**Elastic constant C44, transverse speed of sound and maximum zone-centre phonon frequency without LO shift of crystals of space group R3m**

For 13 crystals of space group R3m, the table gives the elastic constant C44, transverse speed of sound and maximum zone-centre phonon frequency without LO shift as calculated in SevenNet at the SevenNet-l3i5+D3(BJ) level.

| crystal | C44 (GPa) | transverse speed of sound (km/s) | max. phonon at Γ, no LO shift (cm⁻¹) |
|---|---|---|---|
| MgHgTeSe | 10.4 | 1.4 | 262.09 |
| Ga3In2As4N | 17.9 | 2.0 | 457.07 |
| Si4GeC5 | 106.4 | 5.7 | 907.10 |
| ZnInTlO4 | 38.8 | 2.1 | 550.27 |
| AlInCdO4 | 19.0 | 2.4 | 669.20 |
| HfSiC2 | 20.2 | 2.6 | 863.05 |
| AlInO3 | 98.8 | 3.8 | 643.40 |
| Al2In3As3P2 | 25.9 | 2.6 | 433.38 |
| ZnGeN2 | 66.2 | 3.5 | 769.67 |
| Ga3In2SbAs4 | 19.3 | 2.0 | 236.34 |
| ScInCdO4 | 26.2 | 2.5 | 577.13 |
| AlIn3Sb2P2 | 15.3 | 1.9 | 327.56 |
| YSc5In2N8 | 99.9 | 4.4 | 671.36 |

- There is a tendency for the maximum zone-centre phonon frequency without LO shift to be higher when the transverse speed of sound is higher.
- AlInO3 and HfSiC2 run counter to this tendency. The transverse speed of sound of AlInO3 (3.8 km/s) exceeds that of HfSiC2 (2.6 km/s), whereas the maximum zone-centre phonon frequency without LO shift of AlInO3 (643.40 cm⁻¹) is lower than that of HfSiC2 (863.05 cm⁻¹).
- For the 3 entries that contain arsenic, the mean maximum zone-centre phonon frequency without LO shift comes to 375.60 cm⁻¹. The other entries average 624.08 cm⁻¹.